Table of band gaps for crystals of three elements

I calculated the band gaps of 7 crystals of three elements with optB88-vdW, using SIESTA 5.4.2, and the values are collected in the table below. The atomic positions and cells were taken from a prior r2SCAN+rVV10 relaxation. Keep in mind that the mean atomic mass is not a computed result. It is fixed by the composition.

```
crystal            mean atomic mass (u)  band gap (eV)
In2GeTe4 (R-3m)                     116          0.000
Ga2Ge2Te5 (P-3m1)                   103          0.000
Ge2TeSe (Pmc2_1)                     88          0.631
GeSnSe2 (P2_1/c)                     87          0.896
GeSnS2 (P2_1/c)                      64          1.146
BiFeO3 (P4mm)                        63          0.544
AlB3N4 (Imm2)                        14          2.607
```

I averaged the band gap separately: 0.210 eV for the 3 crystals that contain tellurium, and 1.298 eV for the rest. There is a loose tendency for crystals with a higher mean atomic mass to have a smaller band gap. An exception I noticed is GeSnSe2: its mean atomic mass of 87 u is above the 63 u of BiFeO3, but its band gap, 0.896 eV, is larger than the 0.544 eV I get for BiFeO3.